This table covers 7 crystals of space group R-3 that contain hydrogen. The lattice parameter c and density shown for each were calculated with MACE-MPA-0, with MACE as the code.

| crystal | c (Å) | density (g/cm³) |
|---|---|---|
| TiTeH2O6 | 14.22 | 5.12 |
| NbBiH2O6 | 15.14 | 6.61 |
| NaBiH6 | 15.57 | 3.42 |
| TaNbH2O6 | 14.52 | 6.65 |
| ZrTeH2O6 | 14.81 | 5.47 |
| HfTeH2O6 | 14.70 | 7.12 |
| K2SnH6O6 | 12.01 | 2.92 |

The density does not follow the lattice parameter c in any obvious way here. The lattice parameter c is largest for NaBiH6 (15.57 Å) and smallest for K2SnH6O6 (12.01 Å).